The table below lists the product of resistivity and mean free path and lattice parameter b of 10 crystals of space group Cmcm, as calculated with PBEsol in GPAW.

```
crystal,resistivity × mean free path (×10⁻¹⁶ Ω m²),b (Å)
SrSi,33.504,11.28
CaGe,24.387,10.77
CaSi,24.071,10.68
YSi,17.062,10.45
ZrNi,14.216,9.86
HfB,10.991,9.09
WB,6.984,8.45
TiB,9.737,8.42
CrB,6.525,7.78
FeB,6.808,7.43
```

At the upper end of the range of products of resistivity and mean free path stands SrSi with 33.504 ×10⁻¹⁶ Ω m², and at the lower end CrB with 6.525 ×10⁻¹⁶ Ω m². As a rule, those crystals whose product of resistivity and mean free path is larger also have a lattice parameter b that is larger.

Not every pair follows the trend. TiB, whose product of resistivity and mean free path is larger than that of WB (9.737 ×10⁻¹⁶ Ω m² versus 6.984 ×10⁻¹⁶ Ω m²), has a lattice parameter b of 8.42 Å, which is smaller than the 8.45 Å found for WB. Splitting the table into the 5 crystals that contain boron and the remainder gives mean products of resistivity and mean free path of 8.209 ×10⁻¹⁶ Ω m² and 22.648 ×10⁻¹⁶ Ω m², respectively.